Table of calculated net spin moment per atom, formation energy and mean nearest-neighbour distance: crystals that contain caesium

For 9 crystals that contain caesium, the net spin moment per atom, formation energy and mean nearest-neighbour distance were calculated with PBEsol, using the unnamed code. The results are given in the table below. No calculation was needed for the mean atomic mass, since it follows from the formula.

| crystal | structure | mean atomic mass (u) | net moment per atom (μB) | formation energy (eV/atom) | mean nearest-neighbour distance (Å) |
|---|---|---|---|---|---|
| CsCr2P2 | I4/mmm | 59.8 | 0.89 | −0.3791 | 2.571 |
| CsEuGa4H4 | P2/m | 56.8 | 0.67 | −0.2829 | 1.869 |
| Cs2CoSe2 | Ibam | 96.5 | 0.60 | −0.7151 | 2.852 |
| Cs3V2CrF12 | Amm2 | 43.4 | 0.39 | −2.8513 | 2.097 |
| CsVF4 | P-62m | 43.3 | 0.33 | −2.9032 | 2.108 |
| Cs2OsBr6 | Fm-3m | 103.9 | 0.22 | −1.0965 | 2.760 |
| CsCuBrCl2 | Cmcm | 69.5 | 0.20 | −1.1224 | 2.665 |
| Cs3CeF6 | Fm-3m | 65.3 | 0.10 | −3.1646 | 2.581 |
| Cs4Ti2S5 | Cm | 71.6 | 0.00 | −1.1567 | 2.681 |

The formation energy and the net spin moment per atom mostly move in the same direction. A crystal with a higher formation energy usually also has a larger net spin moment per atom. One exception: Cs2OsBr6 has a higher formation energy than Cs3V2CrF12 (−1.0965 eV/atom against −2.8513 eV/atom), while the net spin moment per atom of Cs2OsBr6 is smaller (0.22 μB against 0.39 μB). Taking the 3 crystals that contain fluorine as one group, their mean formation energy is −2.9730 eV/atom. The remaining crystals have a mean of −0.7921 eV/atom. Of the crystals in the table, CsEuGa4H4 has the highest formation energy, at −0.2829 eV/atom, and Cs3CeF6 has the lowest, at −3.1646 eV/atom.